This table summarizes calculated values of net spin moment per atom and formation energy for 10 crystals of space group Pmmn. Each value comes from PBE, as implemented in VASP.

| crystal | net moment per atom (μB) | formation energy (eV/atom) |
|---|---|---|
| K3MnPb4 | 0.53 | 0.01 |
| Ni2GeAs | 0.00 | -0.28 |
| V2Co6P3 | 0.00 | -0.53 |
| HfTa2Mn2Ga6 | 0.38 | -0.23 |
| Rb2K4MnBi5 | 0.37 | -0.26 |
| Ti3Ga6Ni2 | 0.00 | -0.43 |
| LaIn6Fe3 | 0.23 | -0.05 |
| Sc3Ga5Co6 | 0.02 | -0.39 |
| Hf3Cr2Sn6 | 0.46 | -0.03 |
| Co6W2P3 | 0.15 | -0.39 |

On the whole, the formation energy is higher where the net spin moment per atom is larger, although the trend is not strict. Not every pair follows this pattern. Although Sc3Ga5Co6 has a larger net spin moment per atom than Ni2GeAs, 0.02 μB versus 0.00 μB, its formation energy of -0.39 eV/atom is lower than that of Ni2GeAs, which is -0.28 eV/atom.